The following table covers 17 silicon-doped crystals. It shows their calculated change in volume per atom and distance to the site's neighbours, obtained with r2SCAN in the unnamed code.

| crystal | crystal structure | defect | change in volume (%) | mean distance to neighbours (Å) |
|---|---|---|---|---|
| La2MgGeO6 | R-3 | Si-doped, cell of 40 atoms | -1.4 | 1.81 |
| AlAgSnTe4 | I-4 | Si-doped, cell of 35 atoms | 0.7 | 2.54 |
| Fe | bcc | Si-doped, cell of 32 atoms | -1.1 | 2.47 |
| Ca2In8Ag | P4/mmm | Si-doped, cell of 44 atoms | -0.7 | 3.27 |
| Ga4SbAsP2 | R3m | Si-doped, cell of 32 atoms | -0.6 | 2.36 |
| CaGe2O5 | Pbam | Si-doped, cell of 32 atoms | -1.5 | 1.75 |
| AlAs | NiAs type | Si-doped, cell of 72 atoms | 0.0 | 2.59 |
| GaAl3N4 | Pm | Si-doped, cell of 32 atoms | 0.3 | 1.78 |
| IrSb3 | Im-3 | Si-doped, cell of 32 atoms | -1.2 | 2.64 |
| BaIrGe | P4/nmm | Si-doped, cell of 48 atoms | -0.2 | 2.37 |
| Al3Cu2 | P-3m1 | Si-doped, cell of 30 atoms | -0.3 | 2.46 |
| AlGa5P3N3 | P3m1 | Si-doped, cell of 36 atoms | 3.7 | 2.41 |
| Sn | diamond | Si-doped, cell of 32 atoms | -1.6 | 2.65 |
| Ba3ZnN2O | P4/mmm | Si-doped, cell of 28 atoms | 5.0 | 2.17 |
| BaMgAgGe2 | I-4m2 | Si-doped, cell of 25 atoms | -0.5 | 2.66 |
| Al4Ga2As3P3 | P3m1 | Si-doped, cell of 48 atoms | -0.2 | 2.34 |
| AlN | wurtzite | Si-doped, cell of 48 atoms | 0.2 | 1.78 |

For the change in volume per atom, the two ends of the range are Si-doped Ba3ZnN2O and Si-doped Sn. Si-doped Ba3ZnN2O sits at the top with 5.0 %, and Si-doped Sn sits at the bottom with -1.6 %. Knowing the change in volume per atom of a crystal here tells us little about its distance to the site's neighbours. The two are not clearly related. The 4 crystals that contain nitrogen have a mean change in volume per atom of 2.3 %. For the rest, the mean is -0.7 %.